Computed density, mean nearest-neighbour distance, density of states near the Fermi level and formation energy of crystals of space group Imm2

For 9 crystals of space group Imm2, the density, mean nearest-neighbour distance, density of states near the Fermi level and formation energy were computed with the unnamed plane-wave code using PBEsol. The values are collected in the table below.

| crystal | density (g/cm³) | mean nearest-neighbour distance (Å) | DOS within 0.2 eV of the Fermi level (states/eV per atom) | formation energy (eV/atom) |
|---|---|---|---|---|
| Cu2SnO3 | 6.3 | 1.9723 | 0.24 | -0.766 |
| Hf2Ti2NbN5 | 9.8 | 2.1662 | 0.42 | -1.737 |
| Ni4BiAs3 | 9.2 | 2.4163 | 0.43 | -0.249 |
| Cu2GeTe3 | 6.2 | 2.5444 | 0.18 | -0.053 |
| Pd3Rh5W | 13.4 | 2.6583 | 0.99 | -0.098 |
| NbSi4C5 | 4.0 | 1.8995 | 0.21 | -0.036 |
| TaSi2SnC2 | 7.3 | 2.0455 | 0.40 | 0.284 |
| TiMo3N2 | 8.6 | 2.0655 | 0.38 | -0.730 |
| KYCuO3 | 5.1 | 2.0485 | 0.16 | -1.929 |

The formation energy ranges from -1.929 eV/atom for KYCuO3 to 0.284 eV/atom for TaSi2SnC2. The formation energy gives little indication of the density here.